### Density and volume per atom across crystals of the Cu3Au type that contain hydrogen

Here are 13 crystals of the Cu3Au type that contain hydrogen with their density and volume per atom. The values come from PBE calculations run in the unnamed plane-wave code.

| crystal | density (g/cm³) | volume per atom (Å³) |
|---|---|---|
| Li3H | 0.6 | 14.72 |
| KH3 | 1.3 | 13.84 |
| Al3H | 2.3 | 14.84 |
| ZnH3 | 4.5 | 6.33 |
| V3H | 5.5 | 11.57 |
| CdH3 | 5.7 | 8.47 |
| CoH3 | 5.8 | 4.46 |
| Zr3H | 6.0 | 19.09 |
| In3H | 6.3 | 22.85 |
| TlH3 | 8.3 | 10.39 |
| HgH3 | 9.4 | 9.00 |
| Bi3H | 9.8 | 26.73 |
| PtH3 | 12.7 | 6.49 |

In this set, knowing the volume per atom doesn't tell you much about the density. Mean atomic mass in u divided by volume per atom in Å³, times 1.6605, gives the density in g/cm³. That's all density is.